# Table: degree of spin polarisation near the Fermi level and maximum atomic spin moment for crystals that contain silicon

In this table you will find 10 crystals that contain silicon. I computed their degree of spin polarisation near the Fermi level and maximum atomic spin moment with TPSS, running VASP. These values rest on structures that had already been relaxed, using PBE rather than the present method. The mean atomic mass in the table is not a result of the calculations. It follows directly from the formula.

```
crystal            degree of spin polarisation (%)  max. spin moment of an atom (μB)  mean atomic mass (u)
ZnFe6Si (P2/m)                                2.92                             2.502                    54
Fe3Si (Pm-3n)                                13.55                             2.234                    49
Mn2GaAg4Si (R-3m)                            16.04                             3.951                    80
V2SiN (P4/mmm)                               17.27                             0.830                    36
Mn2FeSiC (P4/mmm)                            29.93                             1.089                    41
CoNi2RuSi4 (Pm)                              33.08                             0.385                    49
Co2RuSi (Heusler)                            40.62                             1.481                    62
SmRuSi (P4/nmm)                              82.78                             5.383                    93
VCo2Si (Heusler)                             92.80                             1.088                    49
MnCo2Si (Heusler)                            99.96                             2.968                    50
```

As a rough rule, the higher the mean atomic mass, the larger the maximum atomic spin moment, with some exceptions. Not every pair fits. For CoNi2RuSi4 and Mn2FeSiC the mean atomic mass is 49 u and 41 u, the maximum atomic spin moment 0.385 μB and 1.089 μB, so CoNi2RuSi4 has the smaller maximum atomic spin moment in spite of its higher mean atomic mass. At one end of the range in maximum atomic spin moment stands SmRuSi with 5.383 μB, at the other CoNi2RuSi4 with 0.385 μB.